## Band gap, mean nearest-neighbour distance and formation energy across crystals that contain bromine

The rows hold 9 crystals that contain bromine. Their band gap, mean nearest-neighbour distance and formation energy are calculated values, obtained with WC in SIESTA. Mean atomic mass comes from the formula alone, not from the calculations.

| crystal | band gap (eV) | mean atomic mass (u) | mean nearest-neighbour distance (Å) | formation energy (eV/atom) |
|---|---|---|---|---|
| Cs2BrF (Heusler) | 4.867 | 91.2 | 3.4479 | −2.320 |
| K3SbBr6 (Fm-3m) | 2.805 | 71.8 | 3.0544 | −1.536 |
| CaHBr (P6_3/mmc) | 3.180 | 40.3 | 2.5152 | −1.523 |
| Y3InAs2Br6 (Fmmm) | 0.000 | 84.2 | 2.7332 | −1.335 |
| BaPbBr6 (R-3m) | 0.000 | 103.0 | 2.8644 | −1.305 |
| MgPb2Br6 (P-3m1) | 2.614 | 102.0 | 2.9326 | −1.230 |
| YIn3As2Br6 (Fmmm) | 0.000 | 88.6 | 2.7317 | −0.761 |
| PbSbS2Br (C2/m) | 1.071 | 94.6 | 2.7526 | −0.578 |
| Ni2AsBr (P-4m2) | 0.000 | 68.1 | 2.3120 | 0.079 |

Split the table. The 3 crystals that contain arsenic average 0.000 eV in band gap, the remaining ones 2.423 eV. Crystals with a higher formation energy tend to have a smaller band gap. Exceptions exist. Take PbSbS2Br: its formation energy, −0.578 eV/atom, is higher than that of Y3InAs2Br6, −1.335 eV/atom. Yet its band gap, 1.071 eV, is larger than that of Y3InAs2Br6, 0.000 eV.

Measured band gaps are usually larger than those from WC.